Computed values of density, density of states near the Fermi level and volume per atom for crystals that contain titanium

This table presents the density, density of states near the Fermi level and volume per atom of 16 crystals that contain titanium. The values were computed with PBEsol using VASP. The column for mean atomic mass follows from the formula of each crystal and does not depend on the calculations.

```
crystal            density (g/cm³)  mean atomic mass (u)  DOS within 0.2 eV of the Fermi level (states/eV per atom)  volume per atom (Å³)
TiBi (rock salt)              9.30                128.42                                                      1.272                 22.93
LaTiCoAu (Amm2)               9.60                110.67                                                      1.015                 19.14
TiNbO4 (Imm2)                 3.16                 34.13                                                      0.605                 17.95
Ti2Ta3 (I4/mmm)              12.42                127.72                                                      1.911                 17.07
TiNb (I4_1/amd)               6.93                 70.39                                                      1.677                 16.87
TiW3 (R-3m)                  15.98                149.85                                                      0.865                 15.58
Ti2Mo2SiGe (P4mm)             6.97                 64.72                                                      0.681                 15.42
TiAl2RuW (I4mm)               8.80                 77.35                                                      0.727                 14.60
Ti3Al2Cu2 (I4mm)              5.30                 46.38                                                      0.705                 14.53
TiAl3CuPt (Amm2)              7.47                 64.57                                                      0.468                 14.35
HfTiCu3 (P4mm)                9.68                 83.40                                                      0.510                 14.31
TiWSi2 (Pmc2_1)               8.44                 71.97                                                      0.696                 14.16
HfTi2Ni2Si3 (Pm)              6.98                 59.48                                                      1.008                 14.14
TiIrRu2Si4 (Pm)               8.53                 69.32                                                      0.419                 13.49
La2TiMnO6 (Fm-3m)             6.99                 47.66                                                      0.295                 11.32
TiMoN2 (R-3m)                 7.46                 42.96                                                      0.533                  9.56
```

A larger volume per atom is usually accompanied by a higher density of states near the Fermi level in this table. An exception is TiNbO4 compared with HfTi2Ni2Si3. Its volume per atom is larger: 17.95 Å³ versus 14.14 Å³. Its density of states near the Fermi level is lower: 0.605 states/eV per atom versus 1.008 states/eV per atom. Of all the entries, TiBi shows the largest volume per atom (22.93 Å³) and TiMoN2 the smallest (9.56 Å³).